Calculations with PET-OMAD-S+D3(BJ) in UPET provide the volume per atom and density of the 10 crystals that contain indium gathered in the table below. The column of mean atomic masses is derived from the formulae and does not depend on the calculations.

\begin{tabular}{lrrrr}
\hline
crystal & structure & volume per atom (Å³) & density (g/cm³) & mean atomic mass (u) \\
\hline
Al2InSbAs2 & I-4m2 & 25.82 & 4.7 & 73.4 \\
Al3In2BN6 & Cm & 10.87 & 5.2 & 33.8 \\
Y2ScInN4 & Cm & 12.78 & 6.4 & 49.2 \\
MgGaInO4 & R3m & 11.50 & 5.6 & 39.0 \\
YIn3N4 & R-3m & 12.69 & 8.0 & 61.2 \\
Sc6InN7 & R-3m & 11.06 & 5.2 & 34.5 \\
AlIn2As3 & C222\_1 & 25.48 & 5.2 & 80.2 \\
Al5Ga3In4As6P6 & P1 & 22.50 & 4.4 & 59.9 \\
InBAsP & Pmn2\_1 & 18.09 & 5.3 & 57.9 \\
AlGa3InN5 & Cm & 10.24 & 6.8 & 42.1 \\
\hline
\end{tabular}

The volume per atom and the mean atomic mass tend to go together: where the volume per atom is larger, the mean atomic mass is mostly higher as well. Compare Sc6InN7 and AlGa3InN5. Although the volume per atom of Sc6InN7 is larger (11.06 Å³ against 10.24 Å³), its mean atomic mass (34.5 u) is lower than the 42.1 u of AlGa3InN5. Grouping the crystals shows a mean volume per atom of 22.97 Å³ for the 4 that contain arsenic, set against 11.52 Å³ for all the others.